The table lists the defect formation energy and maximum shift of a host atom of 17 point defects in crystals that contain nitrogen. All values were calculated with PBEsol in Quantum ESPRESSO.

<table>
<tr><th>crystal</th><th>crystal structure</th><th>defect</th><th>defect formation energy (eV)</th><th>max. shift of a host atom (Å)</th></tr>
<tr><td>Si2GeN4</td><td>P2_1/m</td><td>N interstitial, cell of 29 atoms</td><td>4.8</td><td>1.51</td></tr>
<tr><td>GaInN2</td><td>P3m1</td><td>In interstitial, cell of 37 atoms</td><td>7.2</td><td>0.84</td></tr>
<tr><td>SiGe5N8</td><td>I-4</td><td>Cu interstitial, cell of 29 atoms</td><td>5.8</td><td>0.55</td></tr>
<tr><td>Al3InN4</td><td>P3m1</td><td>Al vacancy (site 1 of 3), cell of 31 atoms</td><td>8.6</td><td>0.23</td></tr>
<tr><td>Ti3InN4</td><td>Pm-3m</td><td>N vacancy (next to 6 Ti), cell of 31 atoms</td><td>2.1</td><td>0.19</td></tr>
<tr><td>Al3P2N</td><td>P3m1</td><td>Li interstitial, cell of 25 atoms</td><td>−0.3</td><td>0.15</td></tr>
<tr><td>YScInN3</td><td>Imm2</td><td>In vacancy, cell of 29 atoms</td><td>4.9</td><td>0.15</td></tr>
<tr><td>ZrTiCN</td><td>R3m</td><td>Ti vacancy, cell of 27 atoms</td><td>6.3</td><td>0.14</td></tr>
<tr><td>MgSiN2</td><td>I-42d</td><td>N vacancy, cell of 31 atoms</td><td>5.4</td><td>0.14</td></tr>
<tr><td>ZrTiNbN3</td><td>Imm2</td><td>Ti vacancy, cell of 29 atoms</td><td>2.9</td><td>0.13</td></tr>
<tr><td>Ta5NbN6</td><td>P-6</td><td>N vacancy, cell of 35 atoms</td><td>3.7</td><td>0.10</td></tr>
<tr><td>Y2Sc3AlN6</td><td>Cm</td><td>N vacancy (next to 1 Al), cell of 35 atoms</td><td>3.6</td><td>0.10</td></tr>
<tr><td>HfTiN2</td><td>P4/mmm</td><td>Hf-on-Ti antisite, +2% biaxial strain in the (001) plane, cell of 32 atoms</td><td>−0.3</td><td>0.07</td></tr>
<tr><td>Si3N4</td><td>P6_3/m</td><td>Li interstitial, cell of 43 atoms</td><td>2.0</td><td>0.07</td></tr>
<tr><td>GaAlN2</td><td>P3m1</td><td>Ga-on-Al antisite (site 1 of 2), cell of 32 atoms</td><td>1.8</td><td>0.05</td></tr>
<tr><td>TaNbCN</td><td>R3m</td><td>Ta-on-Nb antisite, cell of 28 atoms</td><td>0.1</td><td>0.03</td></tr>
<tr><td>Zr3CN2</td><td>P-3m1</td><td>N-on-C antisite, cell of 36 atoms</td><td>−2.0</td><td>0.02</td></tr>
</table>

The maximum shift of a host atom ranges from 0.02 Å for the N-on-C antisite in Zr3CN2 to 1.51 Å for the N interstitial in Si2GeN4. As a rule, the defect formation energy is higher in the crystals whose maximum shift of a host atom is larger. The rule is not strict. Compare the Li interstitial in Al3P2N and the N vacancy in Ta5NbN6. The maximum shift of a host atom is larger for the Li interstitial in Al3P2N, 0.15 Å against 0.10 Å. Still, the defect formation energy of the Li interstitial in Al3P2N is lower, −0.3 eV against 3.7 eV. 4 crystals in the table contain silicon. Their mean maximum shift of a host atom is 0.57 Å. The other crystals have a mean maximum shift of a host atom of 0.17 Å.

The defects are neutral. Their energies are for atoms exchanged with the pure elements.